### Maximum atomic spin moment, density of states near the Fermi level, Fermi velocity and degree of spin polarisation near the Fermi level across crystals of three elements

The table below collects the maximum atomic spin moment, density of states near the Fermi level, Fermi velocity and degree of spin polarisation near the Fermi level for 9 crystals of three elements, computed with WC in PySCF 2.15.1. For the structures, we used ones already relaxed with PBEsol, a separate method from the one used here.

```json
[
  {"crystal": "PrTl2Cd", "structure": "Heusler", "max. spin moment of an atom (μB)": 2.601, "DOS within 0.2 eV of the Fermi level (states/eV per atom)": 3.9, "mean Fermi velocity (×10⁵ m/s)": 0.8, "degree of spin polarisation (%)": 90.7},
  {"crystal": "PrCdHg2", "structure": "Heusler", "max. spin moment of an atom (μB)": 2.466, "DOS within 0.2 eV of the Fermi level (states/eV per atom)": 4.0, "mean Fermi velocity (×10⁵ m/s)": 0.8, "degree of spin polarisation (%)": 92.0},
  {"crystal": "PrCdAu2", "structure": "Heusler", "max. spin moment of an atom (μB)": 2.429, "DOS within 0.2 eV of the Fermi level (states/eV per atom)": 3.4, "mean Fermi velocity (×10⁵ m/s)": 1.1, "degree of spin polarisation (%)": 84.1},
  {"crystal": "VCrBi2", "structure": "P-3m1", "max. spin moment of an atom (μB)": 3.451, "DOS within 0.2 eV of the Fermi level (states/eV per atom)": 0.8, "mean Fermi velocity (×10⁵ m/s)": 2.5, "degree of spin polarisation (%)": 63.5},
  {"crystal": "KPrH2", "structure": "P-3m1", "max. spin moment of an atom (μB)": 2.551, "DOS within 0.2 eV of the Fermi level (states/eV per atom)": 0.6, "mean Fermi velocity (×10⁵ m/s)": 2.7, "degree of spin polarisation (%)": 29.5},
  {"crystal": "Fe2CoNi", "structure": "Pmmm", "max. spin moment of an atom (μB)": 2.688, "DOS within 0.2 eV of the Fermi level (states/eV per atom)": 0.9, "mean Fermi velocity (×10⁵ m/s)": 3.1, "degree of spin polarisation (%)": 60.0},
  {"crystal": "MnCo2Si", "structure": "Heusler", "max. spin moment of an atom (μB)": 3.216, "DOS within 0.2 eV of the Fermi level (states/eV per atom)": 0.3, "mean Fermi velocity (×10⁵ m/s)": 5.2, "degree of spin polarisation (%)": 100.0},
  {"crystal": "LiGdAg2", "structure": "P4/mmm", "max. spin moment of an atom (μB)": 7.520, "DOS within 0.2 eV of the Fermi level (states/eV per atom)": 0.6, "mean Fermi velocity (×10⁵ m/s)": 5.7, "degree of spin polarisation (%)": 15.6},
  {"crystal": "MnGaPd2", "structure": "Heusler", "max. spin moment of an atom (μB)": 4.155, "DOS within 0.2 eV of the Fermi level (states/eV per atom)": 0.5, "mean Fermi velocity (×10⁵ m/s)": 6.9, "degree of spin polarisation (%)": 18.6}
]
```

As a rough rule in this table, a larger maximum atomic spin moment goes along with a higher Fermi velocity, with some exceptions. Take VCrBi2 and Fe2CoNi, though. The maximum atomic spin moment of VCrBi2 is larger, 3.451 μB to 2.688 μB, but its Fermi velocity, at 2.5 ×10⁵ m/s, is lower than the 3.1 ×10⁵ m/s of Fe2CoNi. Here's one grouping: 4 crystals that contain praseodymium, with a mean maximum atomic spin moment of 2.512 μB, and the others, with a mean of 4.206 μB.